For 9 crystals of two elements, the density of states near the Fermi level and Fermi velocity were calculated with TPSS in VASP 6.6.1. The values are given below. The crystal structures had been relaxed beforehand with PBEsol. The column of mean atomic mass was obtained from the formula alone.

```
crystal   structure  mean atomic mass (u)  DOS within 0.2 eV of the Fermi level (states/eV per atom)  mean Fermi velocity (×10⁵ m/s)
Ti2W         I4/mmm                    93                                                        1.7                            2.76
PdPt3          Pmmm                   173                                                        1.8                            3.06
VSe       NiAs type                    65                                                        0.6                            3.26
PtRu3          Immm                   125                                                        1.4                            3.31
PtMo           Pmma                   146                                                        0.7                            3.87
CrW            Cmmm                   118                                                        0.6                            5.64
LaGe2     CdI2 type                    95                                                        0.6                            5.78
ScAl3    Cu3Au type                    31                                                        0.3                            7.64
TaSi2        I4/mmm                    79                                                        0.3                            7.71
```

Fermi velocity: maximum for TaSi2 (7.71 ×10⁵ m/s), minimum for Ti2W (2.76 ×10⁵ m/s). Where the Fermi velocity is higher, the density of states near the Fermi level is mostly lower. PtMo and VSe run against this. PtMo has the higher Fermi velocity (3.87 ×10⁵ m/s against 3.26 ×10⁵ m/s), but its density of states near the Fermi level, 0.7 states/eV per atom, is higher than the 0.6 states/eV per atom of VSe.